Each row of the table below is one of 8 sheets that contain zirconium. The columns give the electron affinity and ionisation energy, which we calculated with LDA in VASP. Before these calculations, the crystal structures had been relaxed with PBE+D3(BJ).

| crystal | form | electron affinity (eV) | ionisation energy (eV) |
|---|---|---|---|
| ZrHf2Se6 | single layer | 5.3 | 5.690 |
| ZrHfSe4 | single layer | 5.4 | 5.692 |
| ZrHf2Se3S3 | 2 layers | 5.5 | 5.942 |
| ZrHf2S6 | 2 layers | 5.6 | 6.490 |
| ZrHfSnSe6 | 2 layers | 5.7 | 5.915 |
| ZrMo2O8 | single layer | 5.9 | 9.104 |
| ZrSn3Se8 | single layer | 6.0 | 6.150 |
| ZrSnS4 | 2 layers | 6.6 | 6.660 |

Of all the crystals, ZrSnS4 had the largest electron affinity (6.6 eV), while ZrHf2Se6 had the smallest (5.3 eV). Next we compared the ionisation energy with the electron affinity. Crystals with a higher ionisation energy mostly had a larger electron affinity as well, though not in every case. The trend breaks for ZrHf2Se3S3 and ZrHfSnSe6. Although the ionisation energy of ZrHf2Se3S3 is higher (5.942 eV, compared with 5.915 eV for ZrHfSnSe6), the electron affinity of ZrHf2Se3S3 is smaller (5.5 eV, compared with 5.7 eV).